The following table gathers 10 crystals of space group I4/mmm, together with their elastic constant C12, heat capacity at 300 K and linear thermal expansion coefficient at 300 K as calculated at the PBEsol level in VASP.

| crystal | C12 (GPa) | isobaric heat capacity at 300 K (J/(K·mol of atoms)) | linear thermal expansion at 300 K (×10⁻⁶/K) |
|---|---|---|---|
| ZrHf2C3 | 151 | 19 | 5.3 |
| Zr2TiC3 | 143 | 19 | 6.0 |
| YRu2Si2 | 120 | 22 | 6.6 |
| TaSi2 | 152 | 22 | 7.1 |
| Sc3InN4 | 120 | 20 | 8.7 |
| Sc2AlN3 | 69 | 19 | 10.5 |
| TaAs2 | 123 | 25 | 10.9 |
| Sc3AlN4 | 112 | 19 | 11.4 |
| Sc3GaN4 | 114 | 20 | 11.7 |
| Na2HgO2 | 19 | 23 | 26.6 |

There is a general tendency in the table for the linear thermal expansion coefficient at 300 K to decrease as the elastic constant C12 increases. Not every pair follows the trend. Compare TaSi2 and Zr2TiC3: the elastic constant C12 is 152 GPa for TaSi2 and 143 GPa for Zr2TiC3, while the linear thermal expansion coefficient at 300 K is 7.1 ×10⁻⁶/K and 6.0 ×10⁻⁶/K, so here the linear thermal expansion coefficient at 300 K is larger for the crystal whose elastic constant C12 is higher. Compare also Sc3GaN4 with Sc2AlN3. Although Sc3GaN4 has the higher elastic constant C12, 114 GPa as opposed to 69 GPa, the linear thermal expansion coefficient at 300 K of Sc3GaN4 is larger: 11.7 ×10⁻⁶/K against 10.5 ×10⁻⁶/K for Sc2AlN3.